Minimum direct gaps of crystals that contain tellurium

Using HSE06@PBE as implemented in GPAW, the minimum direct gaps of 15 crystals that contain tellurium were calculated. The results are shown below. Before these calculations, the structures were relaxed with r2SCAN. The column for mean atomic mass needs no calculation, since it follows from the chemical formula.

```
crystal,structure,mean atomic mass (u),minimum direct gap (eV)
Pb6Te5Se,P-3m1,163.3,1.00
Cd2TeS,Cm,96.1,0.84
Zn3TeSeS,P3m1,72.5,1.19
Cd6Te4SeS,C222,108.0,1.21
Cd4Te3Se,I-42m,113.9,1.27
Zn2PbTe2Se,Cm,112.0,1.38
MoTeO6,P4/mbm,39.9,2.13
Zn2Cd3HgTe6,Cm,119.5,1.12
K6ZnTe4,P6_3mc,73.7,2.30
ZnCd2HgTe4,Pm,125.1,1.06
Mg2Hg2Te3S,Pmm2,108.1,1.14
Mg4Te3S,Cm,64.0,2.64
Pb3TeSe2,Immm,151.2,0.67
Rb2TeCl6,Fm-3m,56.8,3.59
Zn6Te4SeS,P3,84.5,1.59
```

The minimum direct gap is largest for Rb2TeCl6 and smallest for Pb3TeSe2, with values of 3.59 eV and 0.67 eV. Crystals with a higher mean atomic mass mostly have a smaller minimum direct gap. For Cd4Te3Se (mean atomic mass 113.9 u, minimum direct gap 1.27 eV) and Cd2TeS (mean atomic mass 96.1 u, minimum direct gap 0.84 eV), the tendency fails: the higher mean atomic mass belongs to Cd4Te3Se, yet its minimum direct gap is larger.